The table lists density, volume per atom and formation energy for 12 crystals of space group Cmmm, calculated with PBEsol in VASP.

```
crystal	density (g/cm³)	volume per atom (Å³)	formation energy (eV/atom)
WSi3O8	6.268	8.745	-2.4113
TiNb7N8	8.124	10.351	-1.3120
SbPO4	5.562	10.784	-1.4374
Fe5Co4Ni	8.688	10.964	0.0027
YIn7N8	8.154	12.788	-0.1260
GdCoNi4	9.491	13.150	-0.2520
La2LuTaO7	7.880	14.285	-3.3497
YCo2Ir3	14.277	15.186	-0.2131
ZrAlInNi2	7.393	15.742	-0.3819
NbRe	14.538	15.941	-0.1589
LaZn2Pt3	13.351	17.722	-0.7731
CaAg2Pt3	12.426	18.733	-0.3137
```

On the whole, the volume per atom is larger for crystals whose density is higher. An exception: Fe5Co4Ni has a higher density than ZrAlInNi2 (8.688 g/cm³ against 7.393 g/cm³), yet its volume per atom is smaller (10.964 Å³ against 15.742 Å³).

The density follows from two quantities: mean atomic mass (u) over volume per atom (Å³), times 1.6605 for g/cm³. CaAg2Pt3 has the largest volume per atom in the table (18.733 Å³), and WSi3O8 has the smallest volume per atom (8.745 Å³).